Calculated minimum direct gaps of crystals of four elements

For 16 crystals of four elements, we calculated the minimum direct gaps using PBE0+D3(BJ) as implemented in the unnamed code, and the results are collected here. We used structures previously relaxed at the PBEsol level. Mean atomic masses are taken from the chemical formulas rather than from the calculations.

| crystal | structure | mean atomic mass (u) | minimum direct gap (eV) |
|---|---|---|---|
| LaYTa2O8 | C2 | 59.8 | 6.54 |
| YScTa2O8 | C2 | 52.0 | 6.37 |
| BaCaHf2O6 | Pm | 63.0 | 6.22 |
| TiSi3Sn2O12 | P2 | 31.2 | 6.07 |
| MgHfTiO5 | Amm2 | 41.3 | 5.66 |
| LuScAl2O6 | P2_1/c | 37.0 | 5.57 |
| Sr2TiSnO6 | I4/m | 43.8 | 5.48 |
| Sr2ZrTiO6 | Pmm2 | 41.0 | 5.29 |
| Sr2TiSnO6 | Pmm2 | 43.8 | 5.18 |
| Sr2ZrTiO6 | I4/m | 41.0 | 5.05 |
| Ba2ZrTiO6 | Fm-3m | 51.0 | 4.67 |
| BaCaTi2O6 | Pm | 36.9 | 4.59 |
| Sc2Ga5InN8 | P-42m | 41.6 | 3.97 |
| Mg6TeSeS4 | P3m1 | 40.1 | 2.77 |
| Zn6TeSeS4 | P3m1 | 60.6 | 1.88 |
| Cd6TeSeS4 | P3m1 | 84.1 | 1.23 |

We find no clear connection between the mean atomic mass and the minimum direct gap in this set. For LaYTa2O8 and Zn6TeSeS4, the mean atomic mass is almost the same (59.8 u and 60.6 u), while the minimum direct gap differs markedly (6.54 eV and 1.88 eV).